The table below lists density of states near the Fermi level and change in volume per atom for 10 point defects in crystals that contain tungsten. All values were calculated with SCAN in VASP 6.6.1.

```
crystal    crystal structure                      defect  DOS within 0.4 eV of the Fermi level (states/eV per atom)  change in volume (%)
W4Si7Ge                 Amm2  As-doped, cell of 24 atoms                                                        0.1                   0.9
W3Mo2Si10               C2/m                      10% Al                                                        0.2                   1.1
Ta3WN4                 P-6m2                       25% O                                                        0.2                   7.5
WSi2                  I4/mmm                      25% Bi                                                        0.3                  18.7
Ta3W3N4                 P4mm                       25% O                                                        0.3                   0.5
TaWO4                   Cmmm                      25% Br                                                        0.4                  21.9
WB2                 P6_3/mmc                     12.5% C                                                        0.4                   0.4
W                        bcc                    12.5% Mo                                                        0.5                  -0.1
AlWMo2               Heusler                      25% Hg                                                        0.7                   1.8
TiW                     Cmmm                      25% Hf                                                        1.2                   2.8
```

TaWO4 with 25% Br comes out with the largest change in volume per atom, 21.9 %. At the other end is W with 12.5% Mo, with -0.1 %. There is no clear link between change in volume per atom and density of states near the Fermi level among these crystals.